Listed here are 14 crystals of four elements with their densities of states near the Fermi level, as calculated with SCAN in VASP. Before these calculations I relaxed the crystal structures with a different method, r2SCAN. Of the quantities listed, only the mean atomic mass is not a calculated value, because it is given by the formula.

\begin{tabular}{lrrr}
\hline
crystal & structure & DOS within 0.2 eV of the Fermi level (states/eV per atom) & mean atomic mass (u) \\
\hline
TiNbVN3 & Imm2 & 0.520 & 39.0 \\
LaYTi2O6 & P4/mmm & 0.410 & 42.0 \\
Ti3VWC5 & R3m & 0.306 & 43.8 \\
NbWSi2C4 & P3m1 & 0.318 & 47.6 \\
TiNbAl3Co3 & R-3m & 0.416 & 49.8 \\
Ba2ZnGeO5 & Pmm2 & 0.102 & 54.7 \\
CoNiAsP & Pmm2 & 0.563 & 55.9 \\
TiVPb2O6 & P4/mmm & 0.194 & 60.9 \\
HfTi2IrSi4 & Pm & 0.460 & 72.3 \\
HfTiRu2N2 & Pm & 0.338 & 76.1 \\
NiPd2MoGe2 & P-4m2 & 1.001 & 85.5 \\
NiPtSiGe & Pm & 0.259 & 88.6 \\
HgSnTeS & Pmm2 & 0.168 & 119.7 \\
Hg3SnTe2S2 & P4/mmm & 0.381 & 130.0 \\
\hline
\end{tabular}

Sorting the crystals by mean atomic mass brings no clear order into their density of states near the Fermi level.